## Crystals of space group P3m1: mean nearest-neighbour distance and elastic constant C33

For 14 crystals of space group P3m1, the mean nearest-neighbour distance and elastic constant C33 were calculated with PET-MAD-S 1.6 in UPET and are given in the table.

| crystal | mean nearest-neighbour distance (Å) | C33 (GPa) |
|---|---|---|
| TaSi2C3 | 1.922 | 461 |
| AlBP2 | 2.086 | 283 |
| Cd4TeSe2S | 2.639 | 76 |
| MgSnPbSe3 | 2.907 | 86 |
| HfHgSbN | 2.275 | 96 |
| SnPb2TeS2 | 3.010 | 69 |
| Al8Sb3As2P3 | 2.467 | 142 |
| GeSn2C | 2.313 | 165 |
| ZrZnN2 | 2.031 | 372 |
| Ge7Pb | 2.500 | 113 |
| Al2Ga3BiN6 | 1.952 | 306 |
| Si5Ge | 2.361 | 173 |
| Ga2InSbN2 | 2.119 | 116 |
| MgZn2Te2Se | 2.605 | 89 |

The elastic constant C33 mostly decreases as the mean nearest-neighbour distance increases. Al8Sb3As2P3 does not follow this tendency. Compared with HfHgSbN, it has the larger mean nearest-neighbour distance (2.467 Å against 2.275 Å), but the higher elastic constant C33 (142 GPa against 96 GPa). In addition, Si5Ge deviates from the tendency when compared with Ga2InSbN2. Its mean nearest-neighbour distance is larger (2.361 Å compared with 2.119 Å), whereas its elastic constant C33 is higher than that of Ga2InSbN2 (173 GPa compared with 116 GPa). For the 3 crystals that contain tellurium, the elastic constant C33 averages 78 GPa. The remaining crystals average 210 GPa. Among the crystals listed, the elastic constant C33 is highest for TaSi2C3 at 461 GPa and lowest for SnPb2TeS2 at 69 GPa. AlBP2 and Ga2InSbN2 have nearly the same mean nearest-neighbour distance (2.086 Å and 2.119 Å), but their elastic constant C33 differs clearly (283 GPa and 116 GPa).